For this table I ran Quantum ESPRESSO 7.5 with HSE06 on 6 films with (010) faces and took their ionisation energy, electron affinity and minimum direct gap from the output. The crystal structures I started from were relaxed with r2SCAN.

<table>
<tr><th>crystal</th><th>crystal structure</th><th>film</th><th>ionisation energy (eV)</th><th>electron affinity (eV)</th><th>minimum direct gap (eV)</th></tr>
<tr><td>CsCN(010)</td><td>Amm2</td><td>11.5 Å</td><td>6.784</td><td>0.8</td><td>6.335</td></tr>
<tr><td>YScO3(010)</td><td>P2_1/m</td><td>7.5 Å</td><td>5.707</td><td>1.2</td><td>4.611</td></tr>
<tr><td>Sr3P4(010)</td><td>Fdd2</td><td>8.6 Å</td><td>3.497</td><td>1.8</td><td>1.703</td></tr>
<tr><td>NaHS(010)</td><td>P2_1/m</td><td>9.0 Å</td><td>6.143</td><td>1.9</td><td>4.236</td></tr>
<tr><td>Sr2PdO3(010)</td><td>Immm</td><td>4.0 Å</td><td>4.258</td><td>2.1</td><td>2.111</td></tr>
<tr><td>TiO2(010)</td><td>Pbca</td><td>4.6 Å</td><td>9.247</td><td>4.2</td><td>5.047</td></tr>
</table>

The ionisation energy ranges from 3.497 eV for Sr3P4(010) up to 9.247 eV for TiO2(010). Where the minimum direct gap is larger, the ionisation energy is mostly higher as well. I'd point out CsCN(010) and TiO2(010) as a counterexample. CsCN(010) has a minimum direct gap of 6.335 eV and TiO2(010) one of 5.047 eV, while their ionisation energies are 6.784 eV and 9.247 eV, so the ionisation energy of CsCN(010) is lower.